## Computed formation energy, mean nearest-neighbour distance and band gap for crystals of three elements

For each of 10 crystals of three elements, the table shows the formation energy, mean nearest-neighbour distance and band gap. These are calculated values (BLYP, VASP).

```
crystal,formation energy (eV/atom),mean nearest-neighbour distance (Å),band gap (eV)
HfSiC2 (R3m),-0.1832,2.00,1.3
AlGaO3 (Cc),-2.5315,1.81,3.0
Zr3VC4 (Cmmm),-0.7829,2.28,0.0
B2PN (P3m1),-0.2009,1.72,1.1
HfTa3C4 (P4/mmm),-0.7637,2.27,0.0
AlInO3 (Cc),-2.3825,1.85,2.1
Ti2CN (R3m),-1.0051,2.03,0.0
Zr2TiSi2 (P4/mbm),-0.6738,2.63,0.0
Zr3Si3N8 (R-3m),-0.8771,2.01,1.2
Al10WMo (P321),-0.2065,2.78,0.0
```

Where the band gap is larger, the mean nearest-neighbour distance is usually smaller. Compare HfSiC2 and B2PN. The band gap is 1.3 eV for HfSiC2 and 1.1 eV for B2PN, so HfSiC2 has the larger band gap. Still, its mean nearest-neighbour distance of 2.00 Å is larger than the 1.72 Å of B2PN. The mean band gap is 1.7 eV among the 3 crystals that contain aluminium and 0.5 eV among the others.